Films with (010) faces that contain nitrogen compared by work function and surface energy

Using VASP 6.6.1 with PBE, we computed the work function and surface energy of 9 films with (010) faces that contain nitrogen. The table summarizes the results.

\begin{tabular}{lrrrr}
\hline
crystal & crystal structure & film & work function (eV) & surface energy (J/m²) \\
\hline
HfTiN2(010) & Pmmn & 4.4 Å & 2.78 & 1.38 \\
Ni3RuN(010) & C2/m & 5.9 Å & 4.84 & 1.94 \\
Ti3WCN(010) & Imm2 & 8.6 Å & 3.71 & 1.98 \\
Zr2HfTiN2(010) & Amm2 & 7.7 Å & 3.36 & 2.19 \\
Ga3AlN4(010) & C2/m & 4.5 Å & 4.74 & 2.20 \\
ZrHfN2(010) & C2/m & 6.4 Å & 3.81 & 2.40 \\
TiVWN3(010) & Amm2 & 8.5 Å & 4.12 & 2.80 \\
Zr2CN(010) & C2/m & 4.9 Å & 3.18 & 3.07 \\
Hf4CN3(010) & C2/m & 4.8 Å & 3.58 & 3.10 \\
\hline
\end{tabular}

In this set, the surface energy is highest for Hf4CN3(010) (3.10 J/m²) and lowest for HfTiN2(010) (1.38 J/m²). No clear link between work function and surface energy appears in these data. Mean surface energy: 2.72 J/m² for the 3 crystals that contain carbon, 2.15 J/m² for the others.